Table of degree of spin polarisation near the Fermi level, density of states near the Fermi level and net spin moment per atom for crystals that contain manganese

Calculations with LDA in VASP provide the degree of spin polarisation near the Fermi level, density of states near the Fermi level and net spin moment per atom of 11 crystals that contain manganese, which are given in the table below. All structures were first relaxed with PBE, and the calculations were then performed on them.

\begin{tabular}{lrrrr}
\hline
crystal & structure & degree of spin polarisation (\%) & DOS within 0.2 eV of the Fermi level (states/eV per atom) & net moment per atom (μB) \\
\hline
MnFe2CoNi2 & P2/m & 40 & 0.93 & 1.9 \\
Mn3Co3Pt2 & P4mm & 21 & 1.48 & 1.9 \\
MnCoNi2 & F-43m & 37 & 1.83 & 1.4 \\
VMnBi2 & P-3m1 & 44 & 1.09 & 1.2 \\
Mn2Bi2Se2O3 & I4/mmm & 8 & 0.43 & 0.9 \\
MnGe & P2\_13 & 6 & 0.85 & 0.9 \\
MnGeSn & P4/nmm & 38 & 0.96 & 0.9 \\
VMnAs2 & P-3m1 & 12 & 0.86 & 0.7 \\
CsMn2P2 & I4/mmm & 68 & 0.77 & 0.7 \\
Na2MnSnTe4 & Cm & 38 & 0.43 & 0.4 \\
Ta2MnFe & P4/mmm & 53 & 0.71 & 0.2 \\
\hline
\end{tabular}

On the whole, the crystals with the larger net spin moment per atom are also those with the higher density of states near the Fermi level. An exception is Mn2Bi2Se2O3. Its net spin moment per atom of 0.9 μB exceeds the 0.7 μB of VMnAs2, but its density of states near the Fermi level, 0.43 states/eV per atom, is lower than that of VMnAs2, 0.86 states/eV per atom. Likewise, MnFe2CoNi2 has a larger net spin moment per atom than VMnBi2, 1.9 μB as opposed to 1.2 μB, but its density of states near the Fermi level of 0.93 states/eV per atom is lower than that of VMnBi2, which is 1.09 states/eV per atom. Some of these crystals exist only on paper, and calculations of this kind do not show whether all of them can be made.